# Effective electron mass, mean nearest-neighbour distance, formation energy and band gap for a set of crystals that contain chlorine

We report here the effective electron mass, mean nearest-neighbour distance, formation energy and band gap of 10 crystals that contain chlorine. Each value comes from an r2SCAN+D3(BJ) calculation run in GPAW.

```
crystal     structure  electron mass (mₑ)  mean nearest-neighbour distance (Å)  formation energy (eV/atom)  band gap (eV)
Be4IBr6Cl          Pm                 0.5                                2.171                      -1.303           5.44
TeCl2          rutile                 0.6                                2.625                      -0.380           1.12
K2SnI4BrCl       I4mm                 0.3                                2.958                      -1.362           0.74
Be2Br3Cl           Cm                 0.6                                2.111                      -1.402           6.13
HfSnCl8           P-1                 1.9                                2.383                      -1.662           3.00
InCuCl4          C2/m                 0.6                                2.511                      -1.101           0.91
ZnCd2Cl6        P-3m1                 0.4                                2.579                      -1.377           4.33
HgCl           I4/mmm                 0.6                                2.472                      -0.755           2.64
BeCl2            Ibam                 0.6                                2.029                      -1.651           7.04
BeBrCl           Ima2                 0.6                                2.083                      -1.484           6.38
```

- The mean nearest-neighbour distance and the band gap tend to move in opposite directions: a larger mean nearest-neighbour distance usually comes with a smaller band gap.
- An exception is found in ZnCd2Cl6 and HgCl. The mean nearest-neighbour distance is 2.579 Å for ZnCd2Cl6 and 2.472 Å for HgCl, so ZnCd2Cl6 has the larger mean nearest-neighbour distance, while its band gap, 4.33 eV, is larger than that of HgCl, 2.64 eV.
- Crystals that contain beryllium, of which there are 4, show a mean band gap of 6.25 eV, while the other crystals average 2.12 eV.